**Computed ionisation energy, surface energy and minimum direct gap of films with (10-10) faces**

Listed below are 16 films with (10-10) faces with their ionisation energy, surface energy and minimum direct gap, all calculated with PBE in Quantum ESPRESSO 7.5.

```
crystal               crystal structure    film  ionisation energy (eV)  surface energy (J/m²)  minimum direct gap (eV)
ScAlN2(10-10)                      R-3m   5.3 Å                     4.5                    2.8                     0.80
AlN(10-10)                     P6_3/mmc  14.3 Å                     4.6                    1.8                     1.75
SiO2(10-10)                         R32   9.3 Å                     7.9                    1.1                     3.77
CdS(10-10)                       P6_3mc   7.3 Å                     5.8                    0.4                     1.37
Sc2InN3(10-10)                    P-3m1   8.4 Å                     3.7                    2.6                     0.32
Al2GaB3P3N3(10-10)                 P31m   4.8 Å                     5.4                    1.3                     1.56
Ba3BiN(10-10)                  P6_3/mmc   6.7 Å                     3.1                    0.4                     0.45
ScInN2(10-10)                      R-3m   3.8 Å                     4.5                    1.5                     0.44
ScAl2Ga3N6(10-10)                  P31m   9.8 Å                     5.9                    1.9                     2.20
AlGa2In3As3P3(10-10)               P31m  12.3 Å                     4.9                    0.3                     1.00
InN(10-10)                     wurtzite  12.4 Å                     5.1                    1.2                     0.22
Al3In3Sb2AsP3(10-10)               P31m  12.6 Å                     4.6                    0.2                     0.94
Li3Al2GaO6(10-10)                  P31m   9.3 Å                     5.9                    1.0                     2.06
LiZnSb(10-10)                    P6_3mc   7.7 Å                     4.0                    0.7                     0.54
VGaC2(10-10)                     P6_3mc   5.7 Å                     5.2                    1.2                     0.81
ZnS(10-10)                       P6_3mc   4.4 Å                     5.0                    0.7                     0.74
```

In general, a larger minimum direct gap goes with a higher ionisation energy in this table. ScAlN2(10-10) and InN(10-10) run against this tendency: ScAlN2(10-10) has the larger minimum direct gap of the two (0.80 eV against 0.22 eV), yet its ionisation energy is lower (4.5 eV against 5.1 eV).